Computed electron affinity and band gap for films that contain oxygen

This memo covers 7 films that contain oxygen. Their electron affinity and band gap come from PBE+D3(BJ) calculations run in CP2K 2026.2 and are given in the table that follows. The structures used here were first relaxed with PBE. The tabulated values were then calculated on those fixed structures.

\begin{tabular}{lrrrr}
\hline
crystal & crystal structure & film & electron affinity (eV) & band gap (eV) \\
\hline
La2O3(0001) & P-3m1 & 18.5 Å & 1.6 & 3.957 \\
Lu2O3(0001) & P-3m1 & 11.5 Å & 2.8 & 3.687 \\
Mg3Zn2O5(010) & Immm & 8.6 Å & 2.8 & 2.371 \\
Mg2ZnO3(001) & Immm & 4.5 Å & 3.5 & 0.404 \\
MgZn5O6(10-10) & P31m & 9.9 Å & 4.8 & 1.529 \\
ZnSnO3(0001) & R-3 & 9.5 Å & 5.1 & 1.901 \\
In2O3(0001) & R-3c & 7.4 Å & 5.2 & 1.502 \\
\hline
\end{tabular}

- The band gap spans a range from 0.404 eV for Mg2ZnO3(001) up to 3.957 eV for La2O3(0001).
- In most rows, a larger electron affinity is paired with a smaller band gap. Treat this as a tendency, not a rule.
- ZnSnO3(0001) and Mg2ZnO3(001) go against this tendency. The electron affinity of ZnSnO3(0001) (5.1 eV) is larger than that of Mg2ZnO3(001) (3.5 eV), yet its band gap (1.901 eV) is larger than the band gap of Mg2ZnO3(001) (0.404 eV).
- The mean band gap is 1.551 eV among the 4 crystals that contain zinc and 3.049 eV among those that do not.